# Computed defect formation energy, maximum shift of a host atom and outward shift of the neighbours for a set of point defects in crystals that contain sulfur

For 10 point defects in crystals that contain sulfur, the defect formation energy, maximum shift of a host atom and outward shift of the neighbours were computed with PBE+D3(BJ). The program used was GPAW 26.7.0. The table summarises the results.

| crystal | crystal structure | defect | defect formation energy (eV) | max. shift of a host atom (Å) | mean outward shift of neighbours (Å) |
|---|---|---|---|---|---|
| MoSeS | P-6m2 | Mo vacancy (next to 6 S), cell of 23 atoms | 6.818 | 0.04 | 0.013 |
| Mo2Se3S | P3m1 | S-on-Mo antisite (next to 3 S and 3 Se), cell of 24 atoms | 5.580 | 0.13 | 0.088 |
| WMoSe2S2 | P3m1 | S-on-W antisite, cell of 24 atoms | 5.515 | 0.14 | 0.080 |
| Mo2TeSe2S | P3m1 | S vacancy, cell of 23 atoms | 3.649 | 0.04 | -0.017 |
| Ga2SeS | P3m1 | Ga-on-Se antisite (site 4 of 4), cell of 48 atoms | 3.139 | 0.66 | 0.277 |
| BiSbS3 | Cm | Sb vacancy (5-fold site), cell of 29 atoms | 1.732 | 0.74 | 0.106 |
| ZrSnSe2S2 | Pm | Sn-on-Se antisite (next to 2 Sn and 1 Zr), cell of 24 atoms | 0.618 | 0.42 | 0.110 |
| NbMoS4 | P-6m2 | Mo-on-Nb antisite, cell of 24 atoms | 0.419 | 0.03 | -0.033 |
| Mo4Te2Se3S3 | P3m1 | Se-on-S antisite (site 1 of 3), cell of 36 atoms | 0.391 | 0.04 | 0.042 |
| Ga4Se3S | P3m1 | Se-on-S antisite (site 1 of 2), cell of 48 atoms | 0.262 | 0.06 | 0.057 |

Among these crystals, the outward shift of the neighbours is largest for the Ga-on-Se antisite in Ga2SeS and smallest for the Mo-on-Nb antisite in NbMoS4, with values of 0.277 Å and -0.033 Å respectively. Broadly speaking, the outward shift of the neighbours increases with the maximum shift of a host atom in this set, so that a larger maximum shift of a host atom generally means a larger outward shift of the neighbours. The trend does not hold for the S-on-W antisite in WMoSe2S2 and the S-on-Mo antisite in Mo2Se3S. Although the maximum shift of a host atom of the S-on-W antisite in WMoSe2S2 is larger (0.14 Å compared with 0.13 Å), its outward shift of the neighbours of 0.080 Å is smaller than the 0.088 Å of the S-on-Mo antisite in Mo2Se3S. Of the crystals in the table, 6 contain molybdenum. Their mean outward shift of the neighbours is 0.029 Å, whereas the remaining crystals have a mean of 0.138 Å.